This table collects calculated minimum direct gap and electron affinity for 10 films with (110) faces that contain tellurium, obtained with r2SCAN as implemented in VASP. The crystal structures were relaxed with PBE before these calculations.

```
crystal,crystal structure,film,minimum direct gap (eV),electron affinity (eV)
Cd5Te3S2(110),–,"12 Å, S at the surface",1.192,4.5
Si7Te2S12(110),–,"14 Å, Te at the surface",1.943,4.2
ZnTe(110),zinc blende,19.7 Å,1.921,3.5
CdTe(110),zinc blende,11.7 Å,1.672,3.9
PbTe(110),rock salt,4.6 Å,1.510,3.6
LiInTe2(110),I-42d,9.2 Å,2.031,3.8
AgInTe2(110),I-42d,4.6 Å,1.819,3.8
Na2Te(110),–,"8 Å, Na at the surface",2.548,2.4
Hg3TeSe2(110),–,"7 Å, Se at the surface",0.660,4.9
HgTe(110),–,"7 Å, Te at the surface",0.931,4.2
```

Crystals with a larger electron affinity mostly have a smaller minimum direct gap. For Si7Te2S12(110) and PbTe(110), the tendency is reversed. Although Si7Te2S12(110) has the larger electron affinity (4.2 eV against 3.6 eV), its minimum direct gap of 1.943 eV is larger than that of PbTe(110), 1.510 eV. For electron affinity, the extremes are Hg3TeSe2(110) with 4.9 eV and Na2Te(110) with 2.4 eV.